# A table of maximum atomic spin moment and band gap for crystals that contain rhenium

We report the maximum atomic spin moment and band gap of 7 crystals that contain rhenium, calculated at the AM05 level with VASP. Structural relaxation was done separately, with PBE. Mean atomic masses are taken from the chemical formulas rather than from the calculations.

| crystal | structure | max. spin moment of an atom (μB) | mean atomic mass (u) | band gap (eV) |
|---|---|---|---|---|
| TaReSb2O8 | I-4 | 0.00 | 61.6 | 0.00 |
| FeReAs | P-62m | 0.30 | 105.7 | 0.00 |
| K2ReI6 | Fm-3m | 2.30 | 114.0 | 0.62 |
| K2ReI4Cl2 | I4/mmm | 2.31 | 93.7 | 0.40 |
| K2ReI3Cl3 | Fmm2 | 2.32 | 83.5 | 0.55 |
| K2ReCl6 | Fm-3m | 2.32 | 53.0 | 0.82 |
| K2ReICl5 | I4mm | 2.32 | 63.2 | 0.77 |

Crystals with a larger maximum atomic spin moment tend to have a larger band gap as well. An exception appears for K2ReI4Cl2 and K2ReI6, where K2ReI4Cl2 has the larger maximum atomic spin moment (2.31 μB against 2.30 μB) but a smaller band gap (0.40 eV against 0.62 eV). With almost equal maximum atomic spin moments of 2.31 μB and 2.32 μB, K2ReI4Cl2 and K2ReICl5 still differ clearly in band gap: 0.40 eV against 0.77 eV. On average, the band gap is 0.64 eV for the 4 crystals that contain chlorine and 0.21 eV for the others.